For 10 crystals that contain tellurium, the density, formation energy and band gap were calculated at the AM05 level in SIESTA 5.4.2. The results are tabulated below.

| crystal | structure | density (g/cm³) | formation energy (eV/atom) | band gap (eV) |
|---|---|---|---|---|
| MgZnTe2 | R3m | 4.539 | -0.520 | 1.456 |
| Zn5TeSe2S2 | I-4m2 | 4.927 | -0.553 | 1.205 |
| Al2CuAgTe4 | I-4 | 5.245 | -0.226 | 1.199 |
| ZnCdTe2 | P6_3mc | 5.643 | -0.295 | 0.852 |
| ZnCd3Te4 | Amm2 | 5.803 | -0.277 | 0.836 |
| TiCdCu2Te4 | I-42m | 5.742 | -0.149 | 0.318 |
| FeTeS | Pmn2_1 | 7.092 | -0.275 | 0.197 |
| AlGaIn2Te4 | I222 | 5.906 | -0.152 | 0.000 |
| SnBi2Te2S2 | I-4m2 | 6.930 | -0.151 | 0.000 |
| SnAs2Te2S2 | I-4m2 | 5.606 | 0.080 | 0.000 |

The band gap of Zn5TeSe2S2 (1.205 eV) was close to that of Al2CuAgTe4 (1.199 eV), while the formation energy differed markedly, at -0.553 eV/atom and -0.226 eV/atom. A larger band gap mostly went together with a lower formation energy. Against the tendency, Al2CuAgTe4 shows a larger band gap than ZnCd3Te4 (1.199 eV vs. 0.836 eV), while its formation energy is higher (-0.226 eV/atom vs. -0.277 eV/atom). The mean band gap was 1.087 eV among the 4 crystals that contain zinc and 0.286 eV among the rest.